### Calculated maximum zone-centre phonon frequency without LO shift, density, Young's modulus and elastic constant C33 for crystals that contain antimony

So what's in the table: 9 crystals that contain antimony, with maximum zone-centre phonon frequency without LO shift, density, Young's modulus and elastic constant C33 for each, worked out using MACE-MPA-0 in MACE 0.3.16.

```
crystal	structure	max. phonon at Γ, no LO shift (cm⁻¹)	density (g/cm³)	Young's modulus (GPa)	C33 (GPa)
Ag3Pd3Sb2	I-4m2	148.76	10.1	58.3	125.2
EuPdSb	P6_3/mmc	165.33	8.3	57.2	47.4
AuPd2SnSb	P3m1	175.63	10.6	23.2	139.1
NaSbTeSe	R3m	176.76	4.9	37.5	39.1
BaCd2SbP	P3m1	198.39	5.8	54.0	70.2
SrTiNi2Sb2	R3m	238.05	6.3	93.5	90.9
AlSb	wurtzite	277.75	4.1	62.9	90.8
Al3SbAs2	P3m1	347.22	3.9	76.7	123.8
Al2In3Sb4P	R3m	388.54	4.8	54.0	89.0
```

Al2In3Sb4P has the highest maximum zone-centre phonon frequency without LO shift here, 388.54 cm⁻¹. At the other end is Ag3Pd3Sb2, with 148.76 cm⁻¹. Maximum zone-centre phonon frequency without LO shift and density mostly pull in opposite directions in this table. One exception is SrTiNi2Sb2 against NaSbTeSe: SrTiNi2Sb2 has the higher maximum zone-centre phonon frequency without LO shift (238.05 cm⁻¹ versus 176.76 cm⁻¹), but its density is higher, 6.3 g/cm³ versus 4.9 g/cm³.